The minimum direct gap, density and mean nearest-neighbour distance of crystals of three elements

For 15 crystals of three elements, the minimum direct gap, density and mean nearest-neighbour distance were calculated with r2SCAN+rVV10 using VASP, and the results are collected in the following table. Derived from the formula alone, the mean atomic mass is not a calculated result.

```
crystal	structure	minimum direct gap (eV)	density (g/cm³)	mean nearest-neighbour distance (Å)	mean atomic mass (u)
Mg3ICl5	P31m	5.49	2.80	2.53	41.9
TiSiO4	F-43m	4.79	1.89	1.65	23.3
Li3NbO4	I-43m	4.42	4.04	1.97	22.2
AlB2N3	Cmcm	3.85	2.68	1.50	15.1
GaAlN2	P-4m2	3.36	4.77	1.90	31.2
SiPb5O8	P-1	2.66	9.18	1.99	85.1
AlPSe4	I-4	1.95	4.00	2.25	62.3
MgPbS2	P3m1	1.77	4.42	2.53	73.9
WTeS	P6_3mc	1.60	8.86	2.53	114.5
Hf3Se5S	P3m1	1.59	7.19	2.64	106.9
PtSn3S8	C2/m	1.37	5.07	2.49	67.3
WMoSe4	Pmma	1.33	7.95	2.53	99.3
Cd4Se3S	P3m1	1.09	5.38	2.61	89.8
HfTeSe	P6_3mc	0.88	7.56	2.75	128.4
Ca3AsP	Pm-3m	0.59	2.40	2.92	45.2
```

On the whole, a larger minimum direct gap goes with a smaller mean nearest-neighbour distance in this table. For Mg3ICl5 and SiPb5O8 the tendency does not hold. With 5.49 eV, the minimum direct gap of Mg3ICl5 is larger than the 2.66 eV of SiPb5O8, yet its mean nearest-neighbour distance, 2.53 Å, is larger than 1.99 Å. Among these crystals, the largest mean nearest-neighbour distance belongs to Ca3AsP (2.92 Å) and the smallest mean nearest-neighbour distance to AlB2N3 (1.50 Å).